For 10 point defects in crystals that contain sulfur, I calculated the maximum atomic spin moment, distance to the site's neighbours, change in volume per atom and gap between filled and empty levels with PBE in the unnamed code. The results are in the table below.

```
crystal,crystal structure,defect,max. spin moment of an atom (μB),mean distance to neighbours (Å),change in volume (%),gap between filled and empty levels (eV)
Rb2MnS2,Ibam,"Bi-doped, cell of 30 atoms",4.085,2.8476,4.02,0.5
K2MnS2,Ibam,12.5% As,4.040,2.4608,1.51,0.0
Ti4SN4O,Cm,"C-doped, cell of 30 atoms",0.317,2.0155,1.37,0.5
Hg3S2Cl2,I2_13,12.5% Se,0.469,2.7973,0.80,0.6
Ga2TeS2,I4_1md,"Ge-doped, cell of 30 atoms",0.165,2.5442,0.62,0.1
MgS,rock salt,"P-doped, cell of 54 atoms",0.328,2.6311,0.37,0.0
KYS2,R-3m,"P-doped, cell of 52 atoms",0.399,2.8267,0.34,0.0
VS2O8,R3,"N-doped, cell of 33 atoms",0.792,1.6296,0.08,0.2
Al2S3,Cc,"N-doped, cell of 30 atoms",0.515,1.8020,-1.38,0.3
CdS,I-4m2,"25% Mn, +2% biaxial strain in the (001) plane",4.097,2.4310,-4.06,0.4
```

As far as this table shows, the gap between filled and empty levels gives no clear indication of the maximum atomic spin moment.